This table brings together the band gap, electron affinity and ionisation energy of 15 films that contain indium. The numbers come from calculations with revTPSS in VASP. The crystal structures were relaxed beforehand with PBEsol.

```
crystal             crystal structure                    film  band gap (eV)  electron affinity (eV)  ionisation energy (eV)
Ga2In2Sb3As(11-20)                  –  9 Å, As at the surface            1.1                   3.836                     4.9
AlIn2N3(010)                     Imm2                  15.2 Å            0.6                   4.461                     5.0
In2AsP(11-20)                    P3m1                   8.4 Å            1.5                   3.780                     5.3
YSc2InN4(100)                   I-4m2                   9.3 Å            1.1                   2.536                     3.6
LiInSe2(110)                    I-42d                   6.3 Å            2.1                   3.736                     5.8
GaIn4As4P(100)                  I-4m2                   8.4 Å            1.0                   3.915                     4.9
Al2InAs2P(100)                  I-4m2                  10.1 Å            0.6                   4.535                     5.2
GaInAs2(11-20)                    R3m                   8.3 Å            1.1                   3.881                     5.0
In3AsP2(11-20)                   P3m1                   8.4 Å            1.3                   3.842                     5.1
InN(110)                  zinc blende                   7.1 Å            0.7                   4.582                     5.2
In3Sb2P(010)                     Imm2                  20.1 Å            0.3                   4.247                     4.6
Y2Sc2InN5(010)                   Immm                   9.3 Å            0.7                   2.846                     3.6
In3AsPN(100)                     Imm2                   4.0 Å            0.5                   4.231                     4.7
GaIn2As3(100)                   I-4m2                   8.4 Å            1.0                   3.900                     4.9
Ga3In2SbAs4(010)                   Cm                   8.4 Å            1.0                   3.914                     4.9
```

Sorting the table by band gap shows that the electron affinity mostly goes the other way, so a larger band gap tends to go with a smaller electron affinity. Not every crystal fits, though. GaInAs2(11-20) has a band gap of 1.1 eV against 0.7 eV for Y2Sc2InN5(010), but its electron affinity, at 3.881 eV, is larger than the 2.846 eV of Y2Sc2InN5(010). Among these crystals, InN(110) has the largest electron affinity, at 4.582 eV, while YSc2InN4(100) has the smallest electron affinity, at 2.536 eV.